Listed here are 8 films with (001) faces together with their density of states near the Fermi level and net spin moment per atom, each obtained from a PBE calculation in Quantum ESPRESSO.

<table>
<tr><th>crystal</th><th>crystal structure</th><th>film</th><th>DOS within 0.2 eV of the Fermi level (states/eV per atom)</th><th>net moment per atom (μB)</th></tr>
<tr><td>Fe2N(001)</td><td>Pbcn</td><td>7.1 Å</td><td>1.0</td><td>1.235</td></tr>
<tr><td>CoPd(001)</td><td>Fd-3m</td><td>7.5 Å</td><td>1.3</td><td>1.135</td></tr>
<tr><td>CoNiH2(001)</td><td>–</td><td>7 Å, Co at the surface</td><td>0.9</td><td>0.396</td></tr>
<tr><td>FeReMo(001)</td><td>–</td><td>13 Å, Re at the surface</td><td>1.0</td><td>0.777</td></tr>
<tr><td>VO2(001)</td><td>C2/m</td><td>6.2 Å</td><td>0.4</td><td>0.333</td></tr>
<tr><td>Fe5B3P2(001)</td><td>–</td><td>7 Å, P at the surface</td><td>0.7</td><td>0.611</td></tr>
<tr><td>FeMo2(001)</td><td>–</td><td>13 Å, Mo at the surface</td><td>0.9</td><td>0.744</td></tr>
<tr><td>MnS2(001)</td><td>Pa-3</td><td>8.3 Å</td><td>0.5</td><td>0.759</td></tr>
</table>

Of the crystals in the table, CoPd(001) has the highest density of states near the Fermi level, at 1.3 states/eV per atom, and VO2(001) has the lowest, at 0.4 states/eV per atom. There is a broad tendency for the net spin moment per atom to follow the density of states near the Fermi level, so that a higher density of states near the Fermi level mostly comes with a larger net spin moment per atom. Compare CoNiH2(001) with MnS2(001). The former has the higher density of states near the Fermi level, 0.9 states/eV per atom against 0.5 states/eV per atom, but its net spin moment per atom is smaller, 0.396 μB against 0.759 μB.